Table of Debye temperature, longitudinal speed of sound, volume per atom and minimum optical phonon frequency for crystals that contain vanadium

Below are the Debye temperature, longitudinal speed of sound, volume per atom and minimum optical phonon frequency for 12 crystals that contain vanadium. All values come from PBEsol calculations that I ran in the unnamed plane-wave code.

| crystal | elastic Debye temperature (K) | longitudinal speed of sound (km/s) | volume per atom (Å³) | min. optical phonon at Γ (cm⁻¹) |
|---|---|---|---|---|
| V4C3O (Cmmm) | 891.57 | 9.564 | 8.8 | 181 |
| V4C3 (Cmmm) | 841.26 | 9.156 | 9.7 | 231 |
| NbV2Si6 (C222) | 754.43 | 8.704 | 13.2 | 150 |
| TaNb2VC4 (I-4m2) | 728.46 | 8.152 | 10.5 | 180 |
| Ti2Ta2VC5 (R-3m) | 736.19 | 7.992 | 10.1 | 102 |
| V2Si3Ge (Amm2) | 685.89 | 7.975 | 12.9 | 172 |
| Ta2VN3 (R32) | 678.50 | 7.378 | 9.9 | 230 |
| Ta2VC3 (P-3m1) | 644.91 | 7.167 | 10.3 | 105 |
| VW3CN3 (P3m1) | 609.93 | 6.941 | 9.7 | 93 |
| V6GeSn (Pm-3) | 355.11 | 5.805 | 13.9 | 120 |
| Mg2VGaP4 (I-4) | 280.27 | 5.616 | 21.8 | 77 |
| Ta5V (Cmmm) | 264.03 | 4.311 | 16.9 | 82 |

I find the highest minimum optical phonon frequency for V4C3, 231 cm⁻¹, and the lowest minimum optical phonon frequency for Mg2VGaP4, 77 cm⁻¹. Longitudinal speed of sound and minimum optical phonon frequency broadly move together. Most crystals with a higher longitudinal speed of sound also have a higher minimum optical phonon frequency. An example against the trend: NbV2Si6 has a higher longitudinal speed of sound than Ta2VN3, 8.704 km/s compared with 7.378 km/s, and still a lower minimum optical phonon frequency, 150 cm⁻¹ compared with 230 cm⁻¹. A further counterexample is Ti2Ta2VC5 compared with V6GeSn. The longitudinal speed of sound of Ti2Ta2VC5 is higher (7.992 km/s vs. 5.805 km/s), while its minimum optical phonon frequency of 102 cm⁻¹ is lower than the 120 cm⁻¹ I computed for V6GeSn.